The table lists the layer spacing, mean nearest-neighbour distance and band gap of 19 sheets that contain indium. All values were calculated with rVV10 in the unnamed plane-wave code.

\begin{tabular}{lrrrr}
\hline
crystal & form & layer spacing (Å) & mean nearest-neighbour distance (Å) & band gap (eV) \\
\hline
Zn2In2S5 & 2 layers & 15.525 & 2.4243 & 0.000 \\
InBiI2Br4 & 3 layers & 6.561 & 2.8338 & 1.901 \\
ScInTe3 & 2 layers & 10.886 & 2.8582 & 0.401 \\
In2Bi2Sb2Te9 & 2 layers & 10.245 & 3.0399 & 0.208 \\
GaIn5Se6 & 2 layers & 8.343 & 2.6477 & 0.727 \\
In2SiS3 & 2 layers & 5.909 & 2.4000 & 1.872 \\
GaInSbN & 2 layers & 8.775 & 2.2265 & 0.000 \\
GaInSe2 & 2 layers & 8.215 & 2.6099 & 0.690 \\
Cr3InCl4O4 & 2 layers & 7.843 & 2.1502 & 0.668 \\
InGeBiTe4 & 2 layers & 13.739 & 3.0297 & 0.229 \\
HfIn2Se3 & 2 layers & 10.683 & 2.8009 & 0.300 \\
InGe2SbS5 & 2 layers & 15.459 & 2.6929 & 0.477 \\
AlIn3Se4 & 2 layers & 4.978 & 2.5827 & 1.288 \\
GaInS2 & 3 layers & 7.974 & 2.4741 & 0.820 \\
Al2InP3 & 2 layers & 11.169 & 2.5583 & 0.000 \\
InS & 4 layers & 8.102 & 2.5674 & 0.659 \\
InGeTe3 & 2 layers & 7.165 & 2.6885 & 0.472 \\
In2SeS & 4 layers & 8.136 & 2.6337 & 0.496 \\
InSe & 3 layers & 8.457 & 2.6984 & 0.520 \\
\hline
\end{tabular}

With 0.477 eV and 0.472 eV, the band gaps of InGe2SbS5 and InGeTe3 are close. Their layer spacings of 15.459 Å and 7.165 Å are not. The data show a tendency for the band gap and the layer spacing to move in opposite directions. A crystal with a larger band gap mostly has a smaller layer spacing. GaIn5Se6 runs against this tendency when compared with InGeTe3. Its band gap is larger, with 0.727 eV as opposed to 0.472 eV. Its layer spacing, however, is larger, with 8.343 Å as opposed to 7.165 Å.